Calculated values of density and volume per atom for crystals that contain silicon

The following table reports calculated density and volume per atom for 8 crystals that contain silicon, obtained with MACE-MPA-0 in MACE. Unlike the other columns, the mean atomic mass does not result from the calculations and is obtained from the formula alone.

```
crystal	structure	mean atomic mass (u)	density (g/cm³)	volume per atom (Å³)
Zr3Ru2MoSi3	Amm2	72.89	7.43	16.29
Zr3SiO8	P2/m	35.81	4.97	11.97
GaSi	I-4m2	48.90	4.84	16.77
SiGe2Pb	Pmn2_1	95.14	6.03	26.21
NiPd2IrSi4	Pm	72.01	8.49	14.08
MgSiAs2	P3m1	50.56	3.33	25.23
Cd2SiGeO6	R3	42.15	6.21	11.27
NbSiO4	Cmmm	30.83	5.07	10.10
```

A higher mean atomic mass is, for most of the crystals, accompanied by a larger volume per atom. For Zr3Ru2MoSi3 and MgSiAs2 the trend is reversed: Zr3Ru2MoSi3 has the higher mean atomic mass of the two (72.89 u against 50.56 u), while its volume per atom is smaller (16.29 Å³ against 25.23 Å³). A further exception concerns NiPd2IrSi4 and GaSi: NiPd2IrSi4 has the higher mean atomic mass (72.01 u against 48.90 u), yet its volume per atom of 14.08 Å³ is smaller than the 16.77 Å³ found for GaSi. The largest volume per atom in the table belongs to SiGe2Pb (26.21 Å³) and the smallest volume per atom to NbSiO4 (10.10 Å³).

Whether all of these crystals can actually be made is not something these calculations can show, and some are known only on paper.